Below we give the degree of spin polarisation near the Fermi level, maximum atomic spin moment and density of states near the Fermi level for 16 crystals of space group Fm-3m, as calculated with r2SCAN in VASP. The geometries stem from an earlier relaxation at the PBEsol level. We obtain the mean atomic mass from the chemical formula, not from the calculations.

| crystal | degree of spin polarisation (%) | max. spin moment of an atom (μB) | DOS within 0.2 eV of the Fermi level (states/eV per atom) | mean atomic mass (u) |
|---|---|---|---|---|
| Fe2SnPbO6 | 18 | 3.30 | 0.3 | 53.36 |
| GaRu3 | 29 | 1.60 | 0.9 | 93.23 |
| Sr2TiReO6 | 33 | 1.61 | 0.3 | 50.53 |
| Fe3Si | 35 | 2.58 | 0.7 | 48.91 |
| CaRu2GeO6 | 73 | 1.41 | 0.2 | 41.08 |
| TiCoBi2O6 | 81 | 2.73 | 0.4 | 62.08 |
| La2ScFeSe6 | 90 | 0.98 | 0.5 | 85.24 |
| TaRuSn2O6 | 99 | 0.78 | 0.3 | 61.54 |
| Sr2MgOsO6 | 100 | 1.41 | 0.3 | 48.58 |
| Sr2CuWO6 | 100 | 0.67 | 0.2 | 51.86 |
| Ba2FeWO6 | 100 | 3.81 | 0.2 | 61.03 |
| Cs2NaNiF6 | 100 | 0.97 | 0.5 | 46.15 |
| K2OsBr6 | 100 | 1.50 | 0.5 | 83.09 |
| HfRuPb2O6 | 100 | 1.43 | 0.3 | 79.00 |
| Rb2KVF6 | 100 | 1.87 | 0.8 | 37.50 |
| Cs2NaMnF6 | 100 | 3.75 | 0.5 | 45.77 |

We find no clear trend linking the degree of spin polarisation near the Fermi level to the maximum atomic spin moment across these crystals.